Listed here are 9 films with (010) faces together with their electron affinity, ionisation energy, mean nearest-neighbour distance and band gap. The values come from PBEsol calculations run in GPAW 26.7.0.

\begin{tabular}{lrrrrrr}
\hline
crystal & crystal structure & film & electron affinity (eV) & ionisation energy (eV) & mean nearest-neighbour distance (Å) & band gap (eV) \\
\hline
Sn2Pb3S5(010) & C2/m & 5.8 Å & 3.0 & 4.313 & 2.6033 & 1.31 \\
Pb3TeSe2(010) & C2/c & 19.8 Å & 4.4 & 4.597 & 2.9899 & 0.19 \\
Ge4Te2SeS(010) & Cm & 8.0 Å & 4.1 & 4.711 & 2.5692 & 0.59 \\
Cd2AsP(010) & – & 8 Å, P at the surface & 4.1 & 4.753 & 2.4528 & 0.65 \\
AlGa2SbAs2(010) & Imm2 & 8.3 Å & 4.1 & 4.823 & 2.4857 & 0.72 \\
Al4GaAs5(010) & Cm & 4.0 Å & 3.8 & 5.582 & 2.4025 & 1.78 \\
KCSN(010) & Pbcm & 13.1 Å & 1.9 & 5.973 & 1.7124 & 4.06 \\
HfTiO4(010) & P2\_12\_12 & 7.6 Å & 3.9 & 6.524 & 1.9137 & 2.64 \\
ZrHfO4(010) & Pc & 15.7 Å & 3.6 & 7.315 & 2.0235 & 3.71 \\
\hline
\end{tabular}

- In most cases, a crystal whose electron affinity is larger has a smaller band gap.
- One exception is HfTiO4(010). Its electron affinity of 3.9 eV is larger than the 3.0 eV of Sn2Pb3S5(010), but its band gap, 2.64 eV, is larger than that of Sn2Pb3S5(010), 1.31 eV.
- The largest electron affinity in the table belongs to Pb3TeSe2(010), at 4.4 eV, and the smallest to KCSN(010), at 1.9 eV.
- The 3 crystals that contain sulfur have a mean electron affinity of 3.0 eV, while the others have a mean of 4.0 eV.